# Calculated Debye temperature, elastic constant C12 and Poisson's ratio for crystals that contain boron

Calculated data: Debye temperature, elastic constant C12 and Poisson's ratio of 8 crystals that contain boron. Method: PBEsol. Program: VASP 6.6.1.

| crystal | structure | elastic Debye temperature (K) | C12 (GPa) | Poisson's ratio |
|---|---|---|---|---|
| HfTi3B8 | P6/mmm | 1009 | 68 | 0.13 |
| HfNb3B8 | P6/mmm | 828 | 108 | 0.19 |
| GaB2SbP2 | P3m1 | 535 | 56 | 0.21 |
| HfTaB2 | P4/mmm | 470 | 199 | 0.25 |
| HfAl3B8 | P6/mmm | 756 | 172 | 0.26 |
| ScRh3B | Pm-3m | 487 | 111 | 0.29 |
| In3BP4 | P-43m | 354 | 64 | 0.29 |
| InBSbN | P3m1 | 344 | 71 | 0.30 |

Poisson's ratio says little about elastic constant C12 in this set. No clear pattern shows. The 4 crystals that contain hafnium have a mean elastic constant C12 of 137 GPa. The others have a mean elastic constant C12 of 76 GPa. Elastic constant C12 ranges from 56 GPa for GaB2SbP2 to 199 GPa for HfTaB2.